The table below lists the band gap, volume per atom and density of 9 crystals that contain magnesium. All values were calculated with optB88-vdW in CP2K 2026.2.

```
crystal,band gap (eV),volume per atom (Å³),density (g/cm³)
Mg2GeO4 (spinel),3.1,10.44,4.2
Mg3ZnSi4N8 (P1),3.6,10.78,3.5
MgF2 (rutile),6.7,11.39,3.0
MgSnO3 (cubic perovskite),0.8,13.12,4.8
MgAgN (half-Heusler),0.0,14.33,5.6
MgAg2 (P6_3/mmc),0.0,20.03,6.6
MgZn3Se4 (Pm-3m),0.0,20.15,5.5
MgSe (rock salt),1.7,21.26,4.0
MgPbS2 (R3m),1.2,28.80,4.3
```

There is a tendency in the table: where the band gap is larger, the density is usually lower. It is a tendency, not a strict law, so some crystals may not follow it. Mg2GeO4 does not follow this pattern. Its band gap of 3.1 eV is larger than the 1.7 eV of MgSe, yet its density, 4.2 g/cm³, is higher than that of MgSe (4.0 g/cm³). Among these crystals, the density is highest for MgAg2, where it reaches 6.6 g/cm³. It is lowest for MgF2, at 3.0 g/cm³.